Crystals of the Cu3Au type: calculated Fermi velocity, lattice parameter a and density

The values below are Fermi velocity, lattice parameter a and density of 8 crystals of the Cu3Au type, computed with LDA as implemented in VASP. Mean atomic masses are taken from the formulas, while all other values are calculated.

| crystal | mean Fermi velocity (×10⁵ m/s) | mean atomic mass (u) | a (Å) | density (g/cm³) |
|---|---|---|---|---|
| NiPt3 | 3.0 | 161 | 3.8037 | 19.43 |
| NbIr3 | 6.1 | 167 | 3.8780 | 19.06 |
| ZrIr3 | 5.3 | 167 | 3.9212 | 18.40 |
| YIn3 | 7.2 | 108 | 4.5148 | 7.82 |
| La3Al | 3.5 | 111 | 4.8320 | 6.53 |
| LuAl3 | 8.1 | 64 | 4.1109 | 6.12 |
| LuMg3 | 5.2 | 62 | 4.5139 | 4.48 |
| Li3Sb | 5.7 | 36 | 4.0938 | 3.45 |

- The highest Fermi velocity in the table belongs to LuAl3 (8.1 ×10⁵ m/s), the lowest to NiPt3 (3.0 ×10⁵ m/s).
- The data give no sign of a clear connection between density and Fermi velocity.
- NiPt3 and NbIr3 have nearly the same density, 19.43 g/cm³ and 19.06 g/cm³, but clearly different Fermi velocity: 3.0 ×10⁵ m/s against 6.1 ×10⁵ m/s.